We look at 15 crystals of the NiAs type in this table. The columns hold the elastic constant C12, transverse speed of sound and basal-plane thermal expansion coefficient at 300 K. Every value was calculated with UPET 0.3.1 using PET-OMAD-S.

| crystal | C12 (GPa) | transverse speed of sound (km/s) | basal-plane thermal expansion coefficient at 300 K (×10⁻⁶/K) |
|---|---|---|---|
| AlRu | 139.1 | 2.66 | 7.3 |
| NiS | 128.3 | 1.82 | -13.1 |
| NiAs | 126.0 | 2.32 | 10.1 |
| PtSn | 117.6 | 1.88 | 12.6 |
| CoSb | 107.3 | 2.74 | 6.2 |
| PdSb | 102.2 | 1.75 | 8.4 |
| AlRh | 100.0 | 2.86 | 11.8 |
| PtBi | 95.0 | 1.45 | 19.0 |
| VP | 86.4 | 4.81 | 11.1 |
| NiTe | 85.5 | 2.05 | 11.2 |
| VAs | 75.2 | 3.71 | 15.3 |
| AuSn | 69.9 | 1.49 | 12.2 |
| BaO | 68.1 | 2.11 | 17.2 |
| CdS | 65.2 | 1.62 | 15.4 |
| TiS | 61.5 | 4.77 | 17.3 |

For AlRu the elastic constant C12 is 139.1 GPa. No crystal in the table goes above that. For TiS it is 61.5 GPa, and none goes below. A rough rule holds in this set. A higher elastic constant C12 tends to come with a smaller basal-plane thermal expansion coefficient at 300 K. Treat it as a tendency only. The trend does not hold for every pair. Compare PtSn with VP. The elastic constant C12 of PtSn is 117.6 GPa, that of VP is 86.4 GPa. But the basal-plane thermal expansion coefficient at 300 K of PtSn is larger, at 12.6 ×10⁻⁶/K against 11.1 ×10⁻⁶/K. Look also at PtBi and AuSn. Here PtBi has the higher elastic constant C12 of the two, with 95.0 GPa against 69.9 GPa. Still, its basal-plane thermal expansion coefficient at 300 K of 19.0 ×10⁻⁶/K is larger than the 12.2 ×10⁻⁶/K found for AuSn. NiS and NiAs have nearly equal elastic constant C12, 128.3 GPa and 126.0 GPa. Yet for NiS the basal-plane thermal expansion coefficient at 300 K is -13.1 ×10⁻⁶/K, and for NiAs it is 10.1 ×10⁻⁶/K. In this table, 3 crystals contain nickel. Their mean elastic constant C12 is 113.3 GPa. The remaining crystals average 90.6 GPa.